The table gives calculated values for 7 point defects in crystals that contain cobalt. It shows the distance to the site's neighbours, density of states near the Fermi level and substitution energy. We used r2SCAN in the unnamed plane-wave code for all of them.

```
crystal     crystal structure                      defect  mean distance to neighbours (Å)  DOS within 0.4 eV of the Fermi level (states/eV per atom)  substitution energy (eV)
Zr6In2Co                P-62m  Hf-doped, cell of 27 atoms                           3.2146                                                        1.1                      0.18
CoTe2                    Pnnm  Zn-doped, cell of 24 atoms                           2.7492                                                        0.7                      0.20
HfCoNiSi2                C2/m  Ga-doped, cell of 30 atoms                           2.3186                                                        0.6                      1.08
La3Co4Sn13              Pm-3n  Al-doped, cell of 40 atoms                           3.2109                                                        0.4                      0.30
AlCo2Si2                P-3m1  Ga-doped, cell of 45 atoms                           2.5831                                                        0.4                      0.59
CoSi2                fluorite  Bi-doped, cell of 24 atoms                           2.4513                                                        0.3                      3.35
Co3Ni2Si10               C2/m  Au-doped, cell of 30 atoms                           2.5038                                                        0.2                      2.35
```

The substitution energy and the distance to the site's neighbours tend to move in opposite directions. A crystal with a higher substitution energy usually has a smaller distance to the site's neighbours. Al-doped La3Co4Sn13 does not fit the trend when compared with Zn-doped CoTe2. It has the higher substitution energy of the two (0.30 eV and 0.20 eV). However, its distance to the site's neighbours is larger (3.2109 Å and 2.7492 Å). We split the table into two groups. The 4 crystals that contain silicon have a mean distance to the site's neighbours of 2.4642 Å. The others average 3.0582 Å.

The defects are neutral. Their energies are for atoms exchanged with the pure elements.